### Calculated density and volume per atom of crystals that contain calcium

For 11 crystals that contain calcium, the table gives the density and volume per atom as calculated with PET-MAD-S 1.6 in UPET. The mean atomic mass is not a result of the calculations but follows directly from the formula.

| crystal | density (g/cm³) | mean atomic mass (u) | volume per atom (Å³) |
|---|---|---|---|
| CaZn2Si2 (Imm2) | 4.22 | 45 | 17.86 |
| CaMg3 (Fm-3m) | 1.79 | 28 | 26.14 |
| CaCN2 (R-3m) | 2.27 | 20 | 14.66 |
| CaCuSb (P6_3/mmc) | 5.33 | 75 | 23.42 |
| CaH2 (P6_3/mmc) | 2.10 | 14 | 11.07 |
| SrCaPBr (P4/mmm) | 3.47 | 60 | 28.53 |
| CaHgH3 (R3c) | 5.76 | 49 | 14.05 |
| CaMgCuS3 (P-6) | 3.00 | 37 | 20.69 |
| CaCO3 (Pnma) | 2.67 | 20 | 12.45 |
| SrCaSi (Pnma) | 2.85 | 52 | 30.24 |
| Ca2Si3B (R32) | 2.65 | 29 | 18.30 |

As a tendency, the volume per atom is larger in those crystals whose mean atomic mass is higher. CaHgH3 and CaMg3 go against this tendency: CaHgH3 has the higher mean atomic mass of the two (49 u against 28 u), yet its volume per atom, 14.05 Å³, is smaller than that of CaMg3, 26.14 Å³.